### Calculated density of states near the Fermi level and net spin moment per atom: crystals of three elements

Here you find 14 crystals of three elements. For each of them, the density of states near the Fermi level and net spin moment per atom were calculated with PBE in GPAW 26.7.0, and the table shows the results. Before these calculations, the structures had been relaxed with another method, PBEsol.

| crystal | structure | DOS within 0.2 eV of the Fermi level (states/eV per atom) | net moment per atom (μB) |
|---|---|---|---|
| TaCo4W | F-43m | 1.610 | 0.1 |
| CoNiPd | P-3m1 | 1.206 | 0.9 |
| Co2NiPd | P2_1/m | 0.939 | 1.1 |
| CoCuPd | P-3m1 | 0.918 | 0.6 |
| Al2Co3Au3 | Fmmm | 0.840 | 0.3 |
| Cr3Fe3Sn2 | Amm2 | 0.826 | 0.9 |
| SrMnP2 | P4/nmm | 0.819 | 0.0 |
| VBiSe4 | Cmmm | 0.731 | 0.1 |
| Fe2NCl | P3m1 | 0.672 | 1.1 |
| BaMnCu2 | P4/mmm | 0.656 | 1.0 |
| Fe6CoPt | P4/mmm | 0.626 | 2.3 |
| Co3Cu4Pt | P3m1 | 0.600 | 0.6 |
| CoPb3S4 | Cmmm | 0.542 | 0.4 |
| TaCrS4 | Cmmm | 0.382 | 0.4 |

The largest net spin moment per atom in the table belongs to Fe6CoPt and the smallest net spin moment per atom to SrMnP2. The net spin moment per atom does not follow the density of states near the Fermi level in any clear way here. Averaged over the 3 crystals that contain iron, the net spin moment per atom comes to 1.4 μB. The other crystals average 0.5 μB.